For 6 point defects in crystals that contain oxygen, the maximum atomic spin moment and gap between filled and empty levels were calculated with PBE. The calculations were run in Quantum ESPRESSO, and the results are collected in the table below. The geometries used here come from an earlier relaxation with r2SCAN.

| crystal | crystal structure | defect | max. spin moment of an atom (μB) | gap between filled and empty levels (eV) |
|---|---|---|---|---|
| ZrHfO4 | P-4m2 | Hf vacancy, cell of 23 atoms | 0.67 | 0.353 |
| Mg3ZnO4 | Pm-3m | Zn vacancy, cell of 31 atoms | 0.13 | 0.000 |
| Y2TaNbO8 | P2 | 12.5% N | 0.49 | 0.170 |
| MgZnO2 | P3m1 | 8.33% N | 0.48 | 0.000 |
| LaYP2O8 | I-4m2 | 25% Ge | 0.11 | 0.000 |
| ZrO2 | P4_2/nmc | P-doped, cell of 24 atoms | 0.30 | 0.320 |

A larger maximum atomic spin moment usually goes together with a larger gap between filled and empty levels in this table. Y2TaNbO8 with 12.5% N and P-doped ZrO2 run against this tendency. Y2TaNbO8 with 12.5% N has the larger maximum atomic spin moment (0.49 μB against 0.30 μB), yet its gap between filled and empty levels is smaller (0.170 eV against 0.320 eV).